The table lists formation energy, elastic constant C33 and elastic constant C44 for 13 crystals that contain aluminium. All values were calculated with SevenNet-0 in SevenNet.

<table>
<tr><th>crystal</th><th>structure</th><th>formation energy (eV/atom)</th><th>C33 (GPa)</th><th>C44 (GPa)</th></tr>
<tr><td>AlIn2Bi3</td><td>P3m1</td><td>0.0393</td><td>48.1</td><td>9</td></tr>
<tr><td>Al5CuAg</td><td>P-6m2</td><td>-0.0461</td><td>148.4</td><td>22</td></tr>
<tr><td>Al8Co</td><td>I4/mmm</td><td>-0.1026</td><td>117.9</td><td>6</td></tr>
<tr><td>Sc2Al2SnC2</td><td>R3m</td><td>-0.1455</td><td>164.3</td><td>23</td></tr>
<tr><td>Al3GaSb2As2</td><td>P3m1</td><td>-0.2888</td><td>102.4</td><td>20</td></tr>
<tr><td>ScMn2AlAs</td><td>I4mm</td><td>-0.4494</td><td>128.3</td><td>20</td></tr>
<tr><td>Al4SbPN2</td><td>P3m1</td><td>-0.5743</td><td>131.2</td><td>16</td></tr>
<tr><td>Al2NiCuPt</td><td>P3m1</td><td>-0.5753</td><td>247.9</td><td>35</td></tr>
<tr><td>Al6AsP5</td><td>P-4m2</td><td>-0.6236</td><td>115.5</td><td>41</td></tr>
<tr><td>ScAlInN3</td><td>P3m1</td><td>-0.8619</td><td>365.1</td><td>77</td></tr>
<tr><td>YAl4N5</td><td>R-3m</td><td>-1.1599</td><td>565.2</td><td>117</td></tr>
<tr><td>Sc3Al2InN6</td><td>P3m1</td><td>-1.2406</td><td>212.8</td><td>53</td></tr>
<tr><td>BaHfAl2O6</td><td>P4/mmm</td><td>-2.8763</td><td>340.2</td><td>92</td></tr>
</table>

At 117 GPa, the elastic constant C44 of YAl4N5 is the highest in the table. The lowest is that of Al8Co, at 6 GPa. Where the formation energy is higher, the elastic constant C44 is usually lower.

The trend is not followed by Al5CuAg and Al4SbPN2. The formation energy of Al5CuAg is higher (-0.0461 eV/atom, against -0.5743 eV/atom for Al4SbPN2), while the elastic constant C44 of Al5CuAg, at 22 GPa, is higher than the 16 GPa of Al4SbPN2. One more exception concerns Sc2Al2SnC2 and ScMn2AlAs. The formation energy is higher for Sc2Al2SnC2 (-0.1455 eV/atom) than for ScMn2AlAs (-0.4494 eV/atom), while the elastic constant C44 of Sc2Al2SnC2 (23 GPa) is higher than that of ScMn2AlAs (20 GPa). The mean elastic constant C44 is 66 GPa for the 4 crystals that contain nitrogen and 30 GPa for all others.